## Work function and maximum atomic spin moment of films with (100) faces that contain cobalt

6 films with (100) faces that contain cobalt listed. Their work function and maximum atomic spin moment were calculated with PBE, run in GPAW. Note on geometry. Relaxed earlier with PBEsol, a different method.

| crystal | crystal structure | film | work function (eV) | max. spin moment of an atom (μB) |
|---|---|---|---|---|
| FeCo(100) | Cmmm | 9.7 Å | 3.41 | 2.85 |
| FeCo3(100) | P2/m | 8.4 Å | 4.39 | 2.79 |
| CoAu3Pd(100) | – | 8 Å, Co at the surface | 4.26 | 1.93 |
| Co3Ag(100) | Pmmn | 6.2 Å | 4.81 | 1.78 |
| CoIr2(100) | Immm | 4.0 Å | 4.72 | 1.72 |
| HfCoNiSi2(100) | I-4m2 | 5.5 Å | 4.59 | 0.21 |

Crystals with a larger maximum atomic spin moment mostly have a smaller work function. Not without exceptions. Co3Ag(100) and HfCoNiSi2(100) go against this. Maximum atomic spin moment: 1.78 μB for Co3Ag(100), 0.21 μB for HfCoNiSi2(100). Work function: 4.81 eV for Co3Ag(100), 4.59 eV for HfCoNiSi2(100). So Co3Ag(100) has the larger maximum atomic spin moment but the larger work function. Largest value of work function is for Co3Ag(100) (4.81 eV). Smallest is for FeCo(100) (3.41 eV).